Calculated band gaps are given for 15 crystals that contain antimony. The calculations were done with PBE0 in the unnamed code. A separate method, PBEsol, was used earlier to relax the structures. The mean atomic mass is not a result of the calculations. It follows from the formula.

```
crystal        structure  mean atomic mass (u)  band gap (eV)
Li2NbSbO6            R-3                 32.45            5.2
Al2SbAs              R3m                 62.66            2.0
Li4CuAuSb2           R3m                 66.47            1.2
Al3SbAs2            P3m1                 58.76            2.0
Al5GaSb6            Pmm2                 77.93            2.2
ScNiSb      half-Heusler                 75.14            1.0
AlGa4Sb5             R3m                 91.47            1.5
Sb2O3              P-3m1                 58.30            1.7
Tl2BiSbTe4          C2/m                156.24            0.9
ScSbO4               I-4                 38.45            6.1
TaSbO5                Pm                 54.67            3.8
In2SbAs              R3m                106.58            0.3
Al6Sb3As2P          P3m1                 59.00            1.7
Cs2BiSbTe4          C2/m                138.37            1.9
Ta2NbSbO10          Pmm2                 52.61            3.3
```

The band gap ranges from 0.3 eV for In2SbAs to 6.1 eV for ScSbO4. On the whole, the band gap is smaller in crystals whose mean atomic mass is higher. The trend is not without exceptions.

One exception is Al5GaSb6 compared with Sb2O3: Al5GaSb6 has the higher mean atomic mass of the two (77.93 u against 58.30 u), yet its band gap is larger (2.2 eV against 1.7 eV). The tendency is likewise broken by Cs2BiSbTe4 and Li4CuAuSb2. For Cs2BiSbTe4, a mean atomic mass of 138.37 u is obtained. For Li4CuAuSb2, 66.47 u is obtained. So Cs2BiSbTe4 has the higher mean atomic mass. Its band gap of 1.9 eV is still larger than that of Li4CuAuSb2 (1.2 eV). These results do not establish that all of the crystals can be made. Some exist only on paper.